# Results for crystals of space group Pmc2_1 that contain sulfur: lattice parameter a and band gap

The following values of lattice parameter a and band gap were obtained from PBE+D3(BJ) calculations in VASP for 12 crystals of space group Pmc2_1 that contain sulfur.

<table>
<tr><th>crystal</th><th>a (Å)</th><th>band gap (eV)</th></tr>
<tr><td>Sn2TeS3</td><td>3.74</td><td>0.0</td></tr>
<tr><td>Sn2SeS3</td><td>3.71</td><td>0.7</td></tr>
<tr><td>Mo2SeS3</td><td>3.18</td><td>0.7</td></tr>
<tr><td>W2TeS3</td><td>3.24</td><td>0.8</td></tr>
<tr><td>W2Se3S</td><td>3.25</td><td>0.8</td></tr>
<tr><td>W2SeS3</td><td>3.18</td><td>0.8</td></tr>
<tr><td>Sb4Se3S3</td><td>3.92</td><td>0.9</td></tr>
<tr><td>SbAsS2I2</td><td>3.94</td><td>1.3</td></tr>
<tr><td>Sb2SeSI2</td><td>4.08</td><td>1.3</td></tr>
<tr><td>BiAsS2I2</td><td>3.99</td><td>1.4</td></tr>
<tr><td>BiSbS2I2</td><td>4.10</td><td>1.6</td></tr>
<tr><td>SO2</td><td>4.85</td><td>4.1</td></tr>
</table>

Among the crystals listed, 3 contain tungsten. Their mean lattice parameter a is 3.22 Å, compared with 3.95 Å for the rest. As a general tendency, the lattice parameter a is larger where the band gap is larger. The tendency does not hold for every pair. For W2SeS3, the band gap is larger than for Sn2TeS3 (0.8 eV and 0.0 eV), but the lattice parameter a is smaller (3.18 Å and 3.74 Å).

It should be noted that PBE+D3(BJ) tends to give band gaps smaller than those measured.